# Crystals of space group P3m1 that contain copper, maximum atomic spin moment and density of states near the Fermi level

This entry collects 14 crystals of space group P3m1 that contain copper. For each one I list the maximum atomic spin moment and density of states near the Fermi level, calculated in GPAW 26.7.0 at the PBE level.

| crystal | max. spin moment of an atom (μB) | DOS within 0.2 eV of the Fermi level (states/eV per atom) |
|---|---|---|
| CoCuSe2 | 1.17 | 0.87 |
| NaCoCuS2 | 1.98 | 0.66 |
| Fe2NiCu | 2.54 | 0.83 |
| CoCuPd | 1.83 | 1.05 |
| AlCo2Cu | 1.76 | 0.84 |
| Co3Cu2Ru | 1.72 | 0.91 |
| NiCu | 0.50 | 1.02 |
| MnCuSe2 | 3.90 | 0.54 |
| Co3Cu2 | 1.68 | 0.82 |
| InCo2Cu | 1.84 | 0.81 |
| NaNiCuS2 | 0.64 | 0.85 |
| CdCu2O3 | 0.41 | 0.85 |
| CuAgPtIr | 0.34 | 1.10 |
| NiCu2Ir | 0.75 | 1.10 |

The maximum atomic spin moment and the density of states near the Fermi level tend to move in opposite directions in this table, although a few rows break the pattern. Compare CoCuPd and NaNiCuS2. The maximum atomic spin moment of CoCuPd is larger (1.83 μB against 0.64 μB), and still its density of states near the Fermi level is higher (1.05 states/eV per atom against 0.85 states/eV per atom). The maximum atomic spin moment hardly separates CoCuPd from InCo2Cu (1.83 μB against 1.84 μB), while the density of states near the Fermi level does: 1.05 states/eV per atom against 0.81 states/eV per atom.